## The band gaps of crystals that contain scandium

In the table below are the band gaps of 7 crystals that contain scandium. These values were not taken from elsewhere but calculated by us with PBE+U in VASP. Structural relaxation had already been carried out with PBE before these values were calculated. The mean atomic mass in the table is not a result of the calculations but follows directly from the formula.

```
crystal      structure  mean atomic mass (u)  band gap (eV)
ScFeBi2O6           R3                    61          2.139
ScInCu2O4        P-3m1                    44          1.020
BaSc2TiO6          R32                    37          2.156
CuScO2           P-6m2                    35          0.457
Sc2Mn2N3Cl3      P-6m2                    35          0.000
La2ScAlO6       P4/mmm                    45          2.942
ScAlO3            R-3c                    24          3.943
```

Among these crystals, ScAlO3 has the largest band gap, at 3.943 eV, while Sc2Mn2N3Cl3 has the smallest, at 0.000 eV. We see no clear relation between the band gap and the mean atomic mass in this table.